## Films with (100) faces: work function, density of states near the Fermi level, maximum atomic spin moment and surface energy

Here are 18 films with (100) faces with their work function, density of states near the Fermi level, maximum atomic spin moment and surface energy. The values come from PBE calculations run in Quantum ESPRESSO 7.5.

| crystal | crystal structure | film | work function (eV) | DOS within 0.2 eV of the Fermi level (states/eV per atom) | max. spin moment of an atom (μB) | surface energy (J/m²) |
|---|---|---|---|---|---|---|
| FeCoPd(100) | I4mm | 4.3 Å | 4.306 | 0.936 | 3.0 | 1.832 |
| FeCoB2(100) | Pmn2_1 | 9.0 Å | 4.979 | 0.608 | 2.0 | 2.994 |
| Fe2CoNi(100) | I4/mmm | 3.6 Å | 4.603 | 1.270 | 3.0 | 2.341 |
| MnFeNi2(100) | I-4m2 | 7.1 Å | 4.333 | 0.983 | 3.7 | 2.106 |
| CaCo2As2(100) | I4/mmm | 4.0 Å | 4.603 | 0.789 | 0.0 | 0.937 |
| VO2(100) | P4_2/mnm | 11.5 Å | 5.781 | 0.462 | 0.9 | 0.446 |
| FeNi3(100) | I4/mmm | 3.5 Å | 4.703 | 1.249 | 3.0 | 2.284 |
| LiFeAs(100) | P4/nmm | 3.8 Å | 4.201 | 0.595 | 2.2 | 1.004 |
| MnAlGe(100) | P4/nmm | 3.9 Å | 4.383 | 0.856 | 3.2 | 1.325 |
| MnGeSn(100) | P4/nmm | 6.5 Å | 4.392 | 0.662 | 2.7 | 0.628 |
| Co2NiIr(100) | P2_1/m | 5.1 Å | 4.756 | 1.242 | 2.0 | 2.517 |
| Fe3Co2Ni(100) | Cmmm | 5.8 Å | 4.779 | 0.950 | 3.0 | 2.229 |
| YFeAsS(100) | P4/nmm | 8.9 Å | 4.486 | 0.459 | 2.1 | 0.347 |
| TiNbO4(100) | I-4m2 | 5.9 Å | 3.693 | 0.319 | 0.2 | 0.640 |
| FeNi4(100) | C2/m | 10.8 Å | 4.798 | 1.328 | 2.9 | 2.269 |
| MnMo(100) | Cmmm | 6.2 Å | 3.859 | 1.266 | 3.6 | 2.517 |
| MnCoB2(100) | Pmn2_1 | 9.1 Å | 4.957 | 0.518 | 2.6 | 2.956 |
| CrO2(100) | P4_2/mnm | 8.9 Å | 6.088 | 0.383 | 1.8 | 0.893 |

Going up in maximum atomic spin moment, the density of states near the Fermi level mostly goes up as well: a larger maximum atomic spin moment tends to come with a higher density of states near the Fermi level. YFeAsS(100) and CaCo2As2(100) go against it. The maximum atomic spin moment of YFeAsS(100) is larger than that of CaCo2As2(100) (2.1 μB and 0.0 μB), but the density of states near the Fermi level of YFeAsS(100) is lower: 0.459 states/eV per atom compared with 0.789 states/eV per atom. Likewise for MnFeNi2(100) and FeNi4(100), the maximum atomic spin moment is larger for MnFeNi2(100) (3.7 μB, compared with 2.9 μB for FeNi4(100)), and still the density of states near the Fermi level of MnFeNi2(100) is lower (0.983 states/eV per atom, compared with 1.328 states/eV per atom).